## Calculated formation energy and mean nearest-neighbour distance of crystals that contain cadmium

The table lists the formation energy and mean nearest-neighbour distance of 14 crystals that contain cadmium, as calculated with SCAN in VASP 6.6.1. Unlike the other columns, the mean atomic mass follows directly from the formula.

```
crystal    structure  formation energy (eV/atom)  mean nearest-neighbour distance (Å)  mean atomic mass (u)
KCdHCO3        P-6m2                       -1.35                                 1.65                 30.36
MgCd2Se3        P3m1                       -0.94                                 2.61                 81.01
Al2CdSe4      spinel                       -0.89                                 2.58                 68.89
CdTe        wurtzite                       -0.48                                 2.83                120.00
Hf2CdAg         P4mm                       -0.14                                 2.94                144.31
Cd2TeS          P3m1                       -0.58                                 2.62                 96.12
Cd4Se3S         P3m1                       -0.71                                 2.61                 89.83
ZnCd3N         Pm-3m                        0.53                                 2.47                 83.32
CdCu5         P6/mmm                        0.08                                 2.48                 71.69
MgZn2CdO4         Pm                       -1.81                                 1.98                 41.43
MgCdAuSn       F-43m                       -0.11                                 2.98                113.10
ZnCdSn2O6         Cm                       -1.69                                 2.02                 51.12
Cd3TeSeS        P3m1                       -0.62                                 2.62                 95.98
Cd4SeS3         P3m1                       -0.75                                 2.55                 78.10
```

- For MgCdAuSn a mean nearest-neighbour distance of 2.98 Å was obtained, the largest in the set, and for KCdHCO3 one of 1.65 Å, the smallest.
- Where the mean atomic mass is higher, the mean nearest-neighbour distance is mostly larger too.
- One exception is given by ZnCd3N, whose mean atomic mass (83.32 u) is higher than that of Al2CdSe4 (68.89 u) while its mean nearest-neighbour distance (2.47 Å) is smaller than that of Al2CdSe4 (2.58 Å).